Elemental crystals: volume per atom and density

Listed below are the volume per atom and density of 9 elemental crystals. All values were obtained from vdW-DF3-opt2 calculations in Quantum ESPRESSO 7.5.

```json
[
  {"crystal": "Ta", "structure": "bcc", "volume per atom (Å³)": 17.827, "density (g/cm³)": 16.85},
  {"crystal": "Cr", "structure": "bcc", "volume per atom (Å³)": 11.303, "density (g/cm³)": 7.64},
  {"crystal": "In", "structure": "hcp", "volume per atom (Å³)": 27.183, "density (g/cm³)": 7.01},
  {"crystal": "V", "structure": "bcc", "volume per atom (Å³)": 13.105, "density (g/cm³)": 6.45},
  {"crystal": "As", "structure": "R-3m", "volume per atom (Å³)": 22.119, "density (g/cm³)": 5.62},
  {"crystal": "Ti", "structure": "hcp", "volume per atom (Å³)": 16.918, "density (g/cm³)": 4.70},
  {"crystal": "P", "structure": "Pm-3m", "volume per atom (Å³)": 14.708, "density (g/cm³)": 3.50},
  {"crystal": "P", "structure": "P4_2/mnm", "volume per atom (Å³)": 17.945, "density (g/cm³)": 2.87},
  {"crystal": "C", "structure": "R-3m", "volume per atom (Å³)": 8.655, "density (g/cm³)": 2.30}
]
```

Among the listed crystals, the density is highest for Ta (16.85 g/cm³) and lowest for C (2.30 g/cm³). In this set of crystals, the volume per atom does not follow the density in any clear way. The relation used is density = 1.6605 × (mean atomic mass in u) / (volume per atom in Å³), with the density in g/cm³.